Here are the Debye temperature and volume per atom I calculated for 7 crystals of two elements, using LDA as implemented in CP2K 2026.2.

```
crystal,structure,elastic Debye temperature (K),volume per atom (Å³)
La3Al,Cu3Au type,203.0,29.3
GaAs,NiAs type,232.1,18.5
InS,Pnnm,238.0,22.4
AsI3,P-31m,111.8,35.6
Si7C,P-43m,703.2,16.7
NiS,rock salt,443.3,12.2
ZrZn3,Cu3Au type,358.2,15.5
```

The volume per atom ranges from 12.2 Å³ for NiS up to 35.6 Å³ for AsI3. The volume per atom and the Debye temperature broadly run against each other here, so that a larger volume per atom usually comes with a lower Debye temperature. InS and GaAs go against the trend. With a volume per atom of 22.4 Å³, InS lies above GaAs at 18.5 Å³, while its Debye temperature is higher, at 238.0 K against 232.1 K.